Calculated shear modulus and Debye temperature of crystals of space group Pm

This table gives the shear modulus and Debye temperature of 18 crystals of space group Pm. The values come from Stillinger-Weber calculations run in LAMMPS 22 Jul 2025.

| crystal | shear modulus (GPa) | elastic Debye temperature (K) |
|---|---|---|
| Cd2Hg6Te6SeS | 16.50 | 156 |
| ZnCd4HgTe6 | 19.20 | 182 |
| Zn7HgTe7Se | 21.84 | 209 |
| ZnHg3Se2S2 | 23.53 | 204 |
| Cd5Te3SeS | 24.22 | 218 |
| Cd6Te3Se2S | 25.05 | 223 |
| Zn3Cd3Te4SeS | 25.23 | 231 |
| Cd4Te2SeS | 25.26 | 226 |
| ZnCd7Te4Se2S2 | 25.91 | 231 |
| ZnCd2HgSe4 | 27.53 | 233 |
| Zn2Cd2Te2SeS | 27.87 | 249 |
| Cd5TeSe3S | 29.40 | 248 |
| ZnCd3Se4 | 31.33 | 262 |
| Zn4CdHgS6 | 31.62 | 304 |
| Zn8Cd2Te3Se4S3 | 31.73 | 282 |
| Zn7CdTe4Se2S2 | 32.13 | 279 |
| Zn8Cd2TeSe4S5 | 33.81 | 308 |
| ZnCd4HgS6 | 34.74 | 296 |

The shear modulus mostly rises with the Debye temperature. Crystals with a higher Debye temperature usually show a higher shear modulus. Zn4CdHgS6 and Zn7CdTe4Se2S2 form an exception. The Debye temperature of Zn4CdHgS6 is 304 K, against 279 K for Zn7CdTe4Se2S2. The shear modulus of Zn4CdHgS6 is 31.62 GPa, which is lower than the 32.13 GPa of Zn7CdTe4Se2S2. The highest shear modulus in the table belongs to ZnCd4HgS6, at 34.74 GPa. The lowest belongs to Cd2Hg6Te6SeS, at 16.50 GPa.